**Band gap, density and volume per atom of crystals that contain selenium: calculated values**

For 12 crystals that contain selenium, the band gap, density and volume per atom were calculated with vdW-DF-cx using VASP, and the values are given below. The values of mean atomic mass were obtained from the formula, not from the calculations.

| crystal | structure | band gap (eV) | mean atomic mass (u) | density (g/cm³) | volume per atom (Å³) |
|---|---|---|---|---|---|
| TiSnSeO2 | Pmm2 | 0.000 | 56 | 5.356 | 17.2 |
| Zn2SeS | R-3m | 0.000 | 60 | 5.795 | 17.3 |
| Mg2SeS | R-3m | 2.075 | 40 | 3.494 | 19.0 |
| ScSe | NiAs type | 0.000 | 62 | 5.114 | 20.1 |
| NbWSe4 | P-6m2 | 0.000 | 99 | 7.889 | 20.8 |
| Zn2TeSe | P4/mmm | 0.000 | 84 | 6.688 | 20.9 |
| Ga4TeSe2S | P3m1 | 0.541 | 75 | 4.953 | 25.0 |
| ScAuSe2 | R-3m | 0.392 | 100 | 6.532 | 25.4 |
| Hg2TeSe | P4/mmm | 0.000 | 152 | 9.903 | 25.5 |
| NbAg3Se4 | P-43m | 1.378 | 92 | 5.412 | 28.1 |
| HgCdSe2 | P-4m2 | 0.000 | 118 | 6.740 | 29.0 |
| In4TeSe2S | P3m1 | 0.281 | 97 | 5.384 | 29.9 |

Of all entries, In4TeSe2S has the largest volume per atom, at 29.9 Å³, while TiSnSeO2 has the smallest, at 17.2 Å³. Where the mean atomic mass is higher, the volume per atom is mostly larger too. One exception is given by Hg2TeSe, whose mean atomic mass (152 u) is higher than that of In4TeSe2S (97 u) while its volume per atom (25.5 Å³) is smaller than that of In4TeSe2S (29.9 Å³).